Below are 9 films with (100) faces with their band gap, electron affinity and ionisation energy. All values come from HSE06@PBE calculations run in GPAW. All calculations start from structures relaxed with r2SCAN.

| crystal | crystal structure | film | band gap (eV) | electron affinity (eV) | ionisation energy (eV) |
|---|---|---|---|---|---|
| GaInAg2Se4(100) | I-4 | 9.0 Å | 1.5 | 4.8 | 6.274 |
| Ga2O3(100) | C2/m | 11.9 Å | 3.9 | 4.4 | 8.328 |
| Li2GePbS4(100) | I-42m | 13.0 Å | 2.8 | 4.0 | 6.801 |
| AlInAs2(100) | Pmn2_1 | 8.3 Å | 1.9 | 3.7 | 5.548 |
| Cd3TeSeS(100) | Imm2 | 4.4 Å | 2.4 | 3.5 | 5.855 |
| SiGe5(100) | I-4m2 | 6.0 Å, H-capped | 2.1 | 2.8 | 4.943 |
| SiO2(100) | I4_1/amd | 7.0 Å | 6.4 | 2.1 | 8.514 |
| YOF(100) | P4/nmm | 3.8 Å | 5.6 | 1.3 | 6.899 |
| CsCSN(100) | Pnma | 12.3 Å | 5.1 | 1.1 | 6.276 |

Of all entries, SiO2(100) reaches the largest band gap with 6.4 eV, while GaInAg2Se4(100) stays at 1.5 eV, the smallest value listed. Crystals with a larger band gap mostly have a higher ionisation energy as well. SiGe5(100) and GaInAg2Se4(100) break the pattern. SiGe5(100) has the larger band gap, 2.1 eV to 1.5 eV, but its ionisation energy is lower, 4.943 eV to 6.274 eV. The 3 crystals that contain oxygen have a mean band gap of 5.3 eV, the others one of 2.6 eV.